### Table of surface energy, mean nearest-neighbour distance and band gap for films with (100) faces

This table gives calculated values of the surface energy, mean nearest-neighbour distance and band gap for 10 films with (100) faces, obtained with PBE+D3(BJ) in CP2K 2026.2.

```
crystal,crystal structure,film,surface energy (J/m²),mean nearest-neighbour distance (Å),band gap (eV)
CaAg(100),Cmcm,4.1 Å,0.88,2.95,0.00
SrSi(100),Cmcm,9.6 Å,1.11,2.81,0.00
In5SbAs2P2(100),Imm2,6.6 Å,0.69,2.62,0.54
CsGaS2(100),C2/c,10.7 Å,0.32,2.58,2.43
LaBiSe2O(100),P4/nmm,8.2 Å,0.68,2.54,0.69
SnO2(100),rutile,12.1 Å,1.41,2.07,1.11
Zn3SO2(100),Imm2,6.9 Å,0.81,1.99,1.85
GeSnO4(100),P-42_1m,9.2 Å,1.22,1.92,1.30
AlInO3(100),C2/m,12.8 Å,0.68,1.85,2.38
GeO2(100),rutile,4.4 Å,1.10,1.84,2.30
```

Crystals with a larger mean nearest-neighbour distance tend to have a smaller band gap. CsGaS2(100) and GeSnO4(100) run against this tendency. Although the mean nearest-neighbour distance of CsGaS2(100) is larger, 2.58 Å as against 1.92 Å, its band gap (2.43 eV) is larger than that of GeSnO4(100) (1.30 eV). Compare CsGaS2(100) and LaBiSe2O(100). Their mean nearest-neighbour distances, 2.58 Å and 2.54 Å, are close, while their band gaps, 2.43 eV and 0.69 eV, differ markedly.